## Crystals that contain copper: calculated formation energies

For 9 crystals that contain copper I calculated the formation energies with r2SCAN, running the calculations in GPAW. The results are in the table that follows. I did not calculate the mean atomic mass. It comes directly from the chemical formula.

```
crystal             formation energy (eV/atom)  mean atomic mass (u)
Cu5Mo (R-3c)                            0.3091                    69
CuIr3 (Cu3Au type)                      0.2199                   160
CuBiSe2 (R-3m)                         -0.2132                   108
CdCu2GeSe4 (I-42m)                     -0.4190                    79
RbCu4S3 (P4/mmm)                       -0.5372                    54
NaIn2CuTe2Se2 (C2)                     -0.6320                    91
CsCuS2 (Cmcm)                          -0.7236                    65
Na2Co4CuAgO8 (P-1)                     -1.1603                    36
K2InCuCl6 (Fm-3m)                      -1.5736                    47
```

The formation energy ranges from -1.5736 eV/atom for K2InCuCl6 to 0.3091 eV/atom for Cu5Mo. A higher mean atomic mass usually goes with a higher formation energy here. Compare CuBiSe2 with Cu5Mo. Although CuBiSe2 has the higher mean atomic mass, 108 u against 69 u, its formation energy of -0.2132 eV/atom is lower than that of Cu5Mo, 0.3091 eV/atom.